Minimum direct gaps, calculated with PBE0@PBE in GPAW 26.7.0, for 19 crystals that contain selenium. Values are below. Before these runs, all structures were relaxed with r2SCAN. Not computed: mean atomic mass. It is fixed by the formula.

| crystal | structure | mean atomic mass (u) | minimum direct gap (eV) |
|---|---|---|---|
| K2CdSe2O6 | R-3m | 40 | 6.4 |
| CaSe | rock salt | 60 | 4.9 |
| AlAgSeS | Cc | 61 | 3.4 |
| MgZnSe2 | P3m1 | 62 | 3.4 |
| Zn4Se3S | P3m1 | 66 | 3.2 |
| ZnCd2SeS2 | Imm2 | 72 | 2.8 |
| Cd3SeS2 | Cm | 80 | 2.4 |
| ZnCdSe2 | Cm | 84 | 2.4 |
| KNbSe3 | R3m | 74 | 2.3 |
| CdPbSe2 | P-4m2 | 119 | 2.3 |
| Mg5Hg3SeS7 | P3m1 | 64 | 2.2 |
| Cd4Se3S | P3m1 | 90 | 2.2 |
| CdPb3Se4 | C2/m | 131 | 1.9 |
| Tl3AsSe3 | R3m | 132 | 1.9 |
| Zn3HgSe4 | P3m1 | 89 | 1.8 |
| Cd2HgSeS2 | Imm2 | 95 | 1.8 |
| ZnCd2HgSe4 | P3m1 | 101 | 1.6 |
| Cd5Hg3SeS7 | P3m1 | 92 | 1.6 |
| Ge3Te2Se | P-3m1 | 92 | 1.0 |

Minimum direct gap and mean atomic mass tend to move in opposite directions here. There are exceptions. CdPbSe2 and Zn3HgSe4 go against this. Minimum direct gap: 2.3 eV for CdPbSe2, 1.8 eV for Zn3HgSe4. Mean atomic mass: 119 u for CdPbSe2, 89 u for Zn3HgSe4. So CdPbSe2 has the larger minimum direct gap but the higher mean atomic mass. Minimum direct gap runs from 1.0 eV for Ge3Te2Se up to 6.4 eV for K2CdSe2O6.